**Results for films that contain indium: surface energy, ionisation energy and electron affinity**

Below are surface energy, ionisation energy and electron affinity for 13 films that contain indium, as obtained from calculations with PBEsol in VASP.

```
crystal          crystal structure    film  surface energy (J/m²)  ionisation energy (eV)  electron affinity (eV)
AlInO3(11-20)                  R3c   7.7 Å                  1.390                   6.618                    4.85
In2Te5(100)                   I4/m  12.0 Å                  0.241                   5.384                    4.41
InN(11-20)                wurtzite  10.6 Å                  1.449                   5.368                    5.02
Al3In2As4P(010)               Imm2   8.2 Å                  0.721                   5.152                    4.23
AlGaInAs3(100)                Imm2   6.2 Å                  0.712                   5.000                    4.88
AlInSbAs(11-20)                R3m   6.4 Å                  0.511                   4.943                    4.85
AlGaInSb3(010)                Imm2   4.4 Å                  0.453                   4.891                    4.06
CsInSe3(100)                P2_1/c   8.0 Å                  0.081                   4.708                    2.94
Ga2In3P5(100)                   C2  13.5 Å                  1.095                   4.694                    3.56
GaInSb2(11-20)                P3m1  11.1 Å                  0.400                   4.666                    3.89
Ba3In2O6(101)               I4/mmm   8.2 Å                  0.691                   4.628                    3.49
InSb(001)                     Pa-3  11.9 Å                  0.372                   4.323                    4.26
VInC2(11-20)                   R3m  10.2 Å                  1.647                   4.222                    3.91
```

The electron affinity ranges from 2.94 eV for CsInSe3(100) to 5.02 eV for InN(11-20). Crystals with a higher ionisation energy tend to have a larger electron affinity as well. The tendency does not hold for CsInSe3(100) compared with InSb(001). With ionisation energy values of 4.708 eV and 4.323 eV, their electron affinities are 2.94 eV and 4.26 eV, so the electron affinity of CsInSe3(100) is smaller. Similar ionisation energy does not imply similar electron affinity: CsInSe3(100) (4.708 eV, 2.94 eV) and GaInSb2(11-20) (4.666 eV, 3.89 eV) are an example.